Calculated density and formation energy for crystals that contain germanium

For 10 crystals that contain germanium, we calculated the density and formation energy with PBEsol+D3, using GPAW 26.7.0. The results are given below.

| crystal | structure | density (g/cm³) | formation energy (eV/atom) |
|---|---|---|---|
| GeC3 | P-4m2 | 5.30 | 0.833 |
| Si3Ge2PbC2 | P3m1 | 5.51 | 0.544 |
| Si2GeC | Pmm2 | 3.81 | 0.373 |
| SiGe5Sn2 | P3m1 | 5.21 | 0.070 |
| CdGeP2 | I-42d | 4.73 | -0.131 |
| ZnGeAs2 | I-42d | 5.46 | -0.136 |
| Zn2GeSnAs4 | I-4 | 5.59 | -0.142 |
| GeSeS | P3m1 | 5.06 | -0.262 |
| Ba3GeO | Pm-3m | 5.57 | -1.362 |
| Na2GeO3 | Cmc2_1 | 3.35 | -1.852 |

No systematic trend connects the formation energy with the density in the table. Zn2GeSnAs4 has the highest density in the table, and Na2GeO3 has the lowest density.